The maximum zone-centre phonon frequency without LO shift, lattice parameter a and minimum optical phonon frequency below are computed values. We got them with PET-OMAD-S in UPET, for 16 crystals of space group P2/m that contain platinum.

| crystal | max. phonon at Γ, no LO shift (cm⁻¹) | a (Å) | min. optical phonon at Γ (cm⁻¹) |
|---|---|---|---|
| PtSnS4 | 360.40 | 5.5759 | 47 |
| Cu5Pt | 259.56 | 4.3820 | 75 |
| Al2CuPt | 358.35 | 4.4272 | 97 |
| TiPd2PtGe2 | 249.89 | 5.7987 | 37 |
| HfPd2PtGe2 | 222.21 | 5.9659 | 38 |
| PtSnTe4 | 176.88 | 4.9991 | 36 |
| Zn3Ga3Pt4 | 240.42 | 5.2172 | 58 |
| Cu3PtSn4 | 249.99 | 5.0919 | 49 |
| Zn3Pt4Si3 | 387.31 | 5.1823 | 68 |
| Zn3Pt4Sn3 | 215.36 | 5.3647 | 44 |
| ZrPd2PtGe2 | 234.35 | 6.0152 | 21 |
| Au3PtSn4 | 186.34 | 5.4979 | 41 |
| PtSnO4 | 740.20 | 4.6453 | 150 |
| Ag3PtSn4 | 198.66 | 5.5167 | 39 |
| Pt8Si3Ge | 376.43 | 4.1109 | 48 |
| Zn3Pt4Ge3 | 238.06 | 5.2131 | 64 |

For the lattice parameter a, the two ends are ZrPd2PtGe2 at 6.0152 Å and Pt8Si3Ge at 4.1109 Å. Now compare the lattice parameter a with the minimum optical phonon frequency. A larger lattice parameter a mostly comes with a lower minimum optical phonon frequency. The trend isn't perfect. Compare PtSnS4 with PtSnTe4. Lattice parameter a: 5.5759 Å and 4.9991 Å. Minimum optical phonon frequency: 47 cm⁻¹ and 36 cm⁻¹. So PtSnS4 has the larger lattice parameter a, but its minimum optical phonon frequency is higher. Follow one element down its group: Cu3PtSn4 5.0919 Å, Ag3PtSn4 5.5167 Å, Au3PtSn4 5.4979 Å. The lattice parameter a neither rises nor falls the whole way.